### Data memo: Fermi velocity and density of states near the Fermi level of crystals of space group I4/mmm

The table lists the Fermi velocity and density of states near the Fermi level of 9 crystals of space group I4/mmm, calculated with TPSS in VASP 6.6.1. Structural relaxation was done separately, with PBE, prior to these calculations. No calculation is needed for the mean atomic mass, which follows from the formula.

| crystal | mean atomic mass (u) | mean Fermi velocity (×10⁵ m/s) | DOS within 0.2 eV of the Fermi level (states/eV per atom) |
|---|---|---|---|
| Au2Pt | 196.3 | 7.826 | 0.442 |
| Ag2Pt | 136.9 | 8.352 | 0.407 |
| LuAg2 | 130.2 | 6.620 | 0.358 |
| In | 114.8 | 14.459 | 0.463 |
| Cu2Pt | 107.4 | 7.858 | 0.376 |
| Ni2Pt | 104.2 | 3.025 | 1.403 |
| WN | 98.9 | 3.627 | 0.388 |
| TaAl2Cu | 74.6 | 2.782 | 1.081 |
| Al2Mo | 50.0 | 3.073 | 0.915 |

The Fermi velocity ranges from 2.782 ×10⁵ m/s for TaAl2Cu to 14.459 ×10⁵ m/s for In. Sorting by mean atomic mass shows a tendency: a higher mean atomic mass is usually paired with a higher Fermi velocity. Au2Pt departs from the tendency relative to In: a higher mean atomic mass (196.3 u against 114.8 u) with a lower Fermi velocity (7.826 ×10⁵ m/s against 14.459 ×10⁵ m/s). Series with one element exchanged down a group: Cu2Pt 7.858 ×10⁵ m/s, Ag2Pt 8.352 ×10⁵ m/s, Au2Pt 7.826 ×10⁵ m/s. The Fermi velocity follows no single direction.